The 6 crystals that contain bromine in this table are compared by minimum optical phonon frequency, maximum zone-centre phonon frequency without LO shift and band gap. The calculations used rVV10 and were run in VASP. The mean atomic mass is obtained from the formula alone and is not an outcome of the calculations.

<table>
<tr><th>crystal</th><th>min. optical phonon at Γ (cm⁻¹)</th><th>mean atomic mass (u)</th><th>max. phonon at Γ, no LO shift (cm⁻¹)</th><th>band gap (eV)</th></tr>
<tr><td>Pb3I5Br (P3m1)</td><td>13.9</td><td>148</td><td>125.42</td><td>2.0</td></tr>
<tr><td>BaIBr (half-Heusler)</td><td>83.5</td><td>115</td><td>96.12</td><td>3.7</td></tr>
<tr><td>SnPBr (P3m1)</td><td>28.2</td><td>77</td><td>288.79</td><td>0.3</td></tr>
<tr><td>CoBr2 (CdI2 type)</td><td>94.6</td><td>73</td><td>174.31</td><td>0.3</td></tr>
<tr><td>CrBr2 (C2/m)</td><td>66.0</td><td>71</td><td>254.53</td><td>0.3</td></tr>
<tr><td>CrSBr (Pmmn)</td><td>72.8</td><td>55</td><td>339.90</td><td>0.3</td></tr>
</table>

No crystal in the table exceeds the maximum zone-centre phonon frequency without LO shift of CrSBr, which is 339.90 cm⁻¹, and none falls below that of BaIBr, which is 96.12 cm⁻¹. There is a general tendency for the band gap to be smaller where the maximum zone-centre phonon frequency without LO shift is higher.